Computed change in volume per atom and distance to the site's neighbours for boron-doped crystals

The following table presents calculated values of the change in volume per atom and distance to the site's neighbours for 12 boron-doped crystals. The calculations were performed in tblite with GFN1-xTB.

| crystal | crystal structure | defect | change in volume (%) | mean distance to neighbours (Å) |
|---|---|---|---|---|
| Si3Sn | R3m | B-doped, cell of 28 atoms | −5.3 | 2.18 |
| Ge2Sn | P-3m1 | B-doped, cell of 24 atoms | −3.7 | 2.28 |
| GaAs | zinc blende | B-doped, cell of 32 atoms | −3.5 | 2.17 |
| Ge15Sn | Cm | B-doped, cell of 32 atoms | −3.2 | 2.23 |
| SiGeSn | P3m1 | B-doped, cell of 36 atoms | −2.7 | 2.22 |
| Ge3C | P3m1 | B-doped, cell of 36 atoms | −0.1 | 2.22 |
| VC | rock salt | B-doped, cell of 32 atoms | 0.3 | 2.10 |
| Ti2C | R-3m | B-doped, cell of 36 atoms | 0.6 | 2.18 |
| SiC4 | R3m | B-doped, cell of 40 atoms | 0.6 | 1.92 |
| Si4SnC5 | R3m | B-doped, cell of 40 atoms | 1.1 | 1.97 |
| Si3Ge2C | P3m1 | B-doped, +2.25% biaxial strain in the (0001) plane, cell of 24 atoms | 1.2 | 2.03 |
| Ti2N | I4_1/amd | B-doped, cell of 30 atoms | 1.2 | 2.17 |

In most cases, a larger distance to the site's neighbours is accompanied by a smaller change in volume per atom. B-doped Ge15Sn departs from this tendency: its distance to the site's neighbours is larger than that of B-doped Si3Sn (2.23 Å against 2.18 Å), yet its change in volume per atom is larger (−3.2 % against −5.3 %). B-doped Ge15Sn and B-doped Ge3C have nearly the same distance to the site's neighbours (2.23 Å and 2.22 Å), yet their change in volume per atom differs clearly (−3.2 % against −0.1 %). Separating the 6 crystals that contain carbon from the remainder gives mean values of the change in volume per atom of 0.6 % and −2.9 %, respectively.